Effective electron mass, shear modulus and band gap for crystals that contain aluminium

Below are the effective electron mass, shear modulus and band gap of 12 crystals that contain aluminium. All values were calculated at the PBE level with VASP.

| crystal | structure | electron mass (mₑ) | shear modulus (GPa) | band gap (eV) |
|---|---|---|---|---|
| AlBO3 | R-3c | 0.87 | 135.6 | 5.822 |
| ScAlO3 | R32 | 1.86 | 100.3 | 4.367 |
| MgZnAl4O8 | F-43m | 0.35 | 99.7 | 4.308 |
| YScAl2O6 | P-3m1 | 0.42 | 91.3 | 3.819 |
| ScAlGa2N4 | P-42m | 0.26 | 74.6 | 2.396 |
| Sc2AlInN4 | Cm | 0.53 | 123.2 | 1.313 |
| AlGaIn2P4 | P-4m2 | 0.10 | 38.7 | 1.136 |
| AlGaAg2O4 | P-3m1 | 0.36 | 52.7 | 0.993 |
| Al3InSbAsP2 | Pmm2 | 0.15 | 35.6 | 0.742 |
| Sc2AlGaN4 | R3m | 0.39 | 127.1 | 0.737 |
| Al2AsP | P2_13 | 0.10 | 46.1 | 0.696 |
| AlGa5As5P | P3m1 | 0.05 | 41.5 | 0.488 |

The shear modulus ranges from 35.6 GPa for Al3InSbAsP2 to 135.6 GPa for AlBO3. There is a general tendency for the shear modulus to be higher in crystals whose effective electron mass is larger, with some departures. One departure from the trend: ScAlO3 has a larger effective electron mass than Sc2AlGaN4 (1.86 mₑ versus 0.39 mₑ), while its shear modulus is lower (100.3 GPa versus 127.1 GPa). The same departure from the tendency appears for Al3InSbAsP2 and AlGa5As5P. Although Al3InSbAsP2 has the larger effective electron mass of the two (0.15 mₑ versus 0.05 mₑ), its shear modulus is lower: 35.6 GPa against 41.5 GPa. For the 4 crystals that contain phosphorus, the shear modulus averages 40.5 GPa. The remaining crystals average 100.6 GPa.